## Results for films that contain phosphorus: band gap, work function and mean nearest-neighbour distance

Below are band gap, work function and mean nearest-neighbour distance of 8 films that contain phosphorus. All values come from PBE calculations run in GPAW.

```
crystal         crystal structure                    film  band gap (eV)  work function (eV)  mean nearest-neighbour distance (Å)
WP2(100)                     C2/m                  11.2 Å          0.000                4.68                               2.4236
Nb3AsP2(010)                 Imm2                  10.1 Å          0.000                4.61                               2.4962
Nb2BP(11-20)             P6_3/mmc                   8.4 Å          0.000                4.05                               2.2895
CuSi2P3(11-20)               P3m1                   5.6 Å          0.000                5.13                               2.2393
LiCu2P2(100)               I4/mmm                   7.8 Å          0.000                4.22                               2.3176
YScP2(001)                      –  11 Å, Y at the surface          0.000                3.85                               2.6533
MnP(001)                     Pnma                   5.8 Å          0.000                5.03                               2.2828
CuP2(001)                  P2_1/c                  10.5 Å          0.000                5.25                               2.2306
```

The mean nearest-neighbour distance spans 2.2306 Å (CuP2(001)) to 2.6533 Å (YScP2(001)). In most cases a larger mean nearest-neighbour distance comes with a smaller work function. WP2(100) and Nb2BP(11-20) run against this: WP2(100) has the larger mean nearest-neighbour distance (2.4236 Å against 2.2895 Å), yet its work function is larger, 4.68 eV against 4.05 eV. The mean nearest-neighbour distance of Nb2BP(11-20) is 2.2895 Å, that of MnP(001) is 2.2828 Å, nearly the same. The work function is 4.05 eV for Nb2BP(11-20) but 5.03 eV for MnP(001).